### Crystals of three elements compared by longitudinal speed of sound, elastic constant C12 and Young's modulus

Tabulated are calculated longitudinal speed of sound, elastic constant C12 and Young's modulus (PET-OMat-S, UPET 0.3.1) for 11 crystals of three elements.

| crystal | structure | longitudinal speed of sound (km/s) | C12 (GPa) | Young's modulus (GPa) |
|---|---|---|---|---|
| TlSbTe2 | R-3m | 2.56 | 15 | 33.69 |
| Li2GdIn | Heusler | 3.78 | 24 | 74.38 |
| WSnS4 | P-4m2 | 4.12 | 26 | 75.67 |
| CsCuCl3 | cubic perovskite | 3.86 | 27 | 47.20 |
| Ga7InSb8 | F-43m | 3.76 | 28 | 65.09 |
| NbAl3Ni2 | P4/mmm | 6.67 | 89 | 208.41 |
| Sc5VN6 | P-3m1 | 9.50 | 99 | 372.71 |
| Al4RhRu3 | Im-3m | 6.45 | 141 | 256.14 |
| HfCrN2 | P4/mmm | 6.22 | 150 | 323.25 |
| TiZnO3 | R-3 | 6.78 | 152 | 126.64 |
| V2ReW | Heusler | 5.36 | 175 | 264.73 |

Crystals with a higher longitudinal speed of sound mostly have a higher Young's modulus as well. TiZnO3 and HfCrN2 run against this trend. The longitudinal speed of sound of TiZnO3 is higher (6.78 km/s against 6.22 km/s), but its Young's modulus is lower (126.64 GPa against 323.25 GPa). NbAl3Ni2 and V2ReW also deviate, since NbAl3Ni2 has the higher longitudinal speed of sound (6.67 km/s vs. 5.36 km/s) but the lower Young's modulus (208.41 GPa vs. 264.73 GPa). Among these crystals, Sc5VN6 shows the highest Young's modulus and TlSbTe2 the lowest, with 372.71 GPa and 33.69 GPa.